A table of elastic constant C44, density of states near the Fermi level and transverse speed of sound for crystals that contain silicon

Collected here are 11 crystals that contain silicon together with their elastic constant C44, density of states near the Fermi level and transverse speed of sound, as calculated in CP2K with PBE.

<table>
<tr><th>crystal</th><th>structure</th><th>C44 (GPa)</th><th>DOS within 0.2 eV of the Fermi level (states/eV per atom)</th><th>transverse speed of sound (km/s)</th></tr>
<tr><td>ZrSiCN</td><td>P4/mmm</td><td>102</td><td>0.2</td><td>5.28</td></tr>
<tr><td>TaSi2</td><td>I4/mmm</td><td>184</td><td>0.3</td><td>4.00</td></tr>
<tr><td>WMoSiC</td><td>P3m1</td><td>210</td><td>0.4</td><td>3.89</td></tr>
<tr><td>WSiGe</td><td>I4mm</td><td>160</td><td>0.2</td><td>3.74</td></tr>
<tr><td>SrLi2Si2</td><td>I4/mmm</td><td>38</td><td>0.4</td><td>3.54</td></tr>
<tr><td>NbSiC2</td><td>P-4m2</td><td>62</td><td>0.7</td><td>3.26</td></tr>
<tr><td>SrSi2</td><td>CdI2 type</td><td>43</td><td>0.2</td><td>3.26</td></tr>
<tr><td>YPd2Si2</td><td>I4/mmm</td><td>65</td><td>0.5</td><td>2.79</td></tr>
<tr><td>TaNiSi</td><td>half-Heusler</td><td>76</td><td>0.7</td><td>2.74</td></tr>
<tr><td>NbPtSi</td><td>half-Heusler</td><td>35</td><td>1.4</td><td>1.71</td></tr>
<tr><td>SrIn2Si2</td><td>I4/mmm</td><td>21</td><td>0.4</td><td>1.57</td></tr>
</table>

The transverse speed of sound and the elastic constant C44 largely go together: a higher transverse speed of sound usually comes with a higher elastic constant C44. One exception is SrLi2Si2, which has a higher transverse speed of sound than TaNiSi (3.54 km/s against 2.74 km/s) but a lower elastic constant C44 (38 GPa against 76 GPa). Another counterexample follows from comparing ZrSiCN with WMoSiC. Although the transverse speed of sound of ZrSiCN is higher (5.28 km/s against 3.89 km/s), the elastic constant C44 of ZrSiCN is lower, with 102 GPa compared with 210 GPa for WMoSiC. The mean elastic constant C44 is 34 GPa for the 3 crystals that contain strontium and 112 GPa for those that do not.